For each of 10 crystals of two elements, the Fermi velocity, formation energy and density of states near the Fermi level were calculated with LAK in VASP and entered in the table below.

| crystal | mean Fermi velocity (×10⁵ m/s) | formation energy (eV/atom) | DOS within 0.2 eV of the Fermi level (states/eV per atom) |
|---|---|---|---|
| AuW (CsCl type) | 3.8 | 1.059 | 1.179 |
| CuW (CsCl type) | 4.1 | 0.725 | 0.919 |
| SiGe (I-4m2) | 13.7 | 0.636 | 0.337 |
| SiPb3 (P3m1) | 3.8 | 0.365 | 0.345 |
| VW (CsCl type) | 5.4 | −0.054 | 0.880 |
| VGa (P4/mmm) | 4.1 | −0.261 | 0.680 |
| Pt3Sn (Cu3Au type) | 3.1 | −0.352 | 0.278 |
| TaAl3 (I4/mmm) | 3.5 | −0.370 | 0.154 |
| HfPd3 (Cu3Au type) | 3.7 | −0.733 | 0.185 |
| NbN (NiAs type) | 4.2 | −1.263 | 0.163 |

No crystal in the table exceeds AuW in density of states near the Fermi level (1.179 states/eV per atom), and none falls below TaAl3 (0.154 states/eV per atom). Sorting the table by density of states near the Fermi level shows the formation energy increasing for the most part. An exception is VW: its density of states near the Fermi level is higher than that of SiGe (0.880 states/eV per atom against 0.337 states/eV per atom), yet its formation energy is lower (−0.054 eV/atom against 0.636 eV/atom). A mean density of states near the Fermi level of 0.993 states/eV per atom is found for the 3 crystals that contain tungsten, and of 0.306 states/eV per atom for the rest.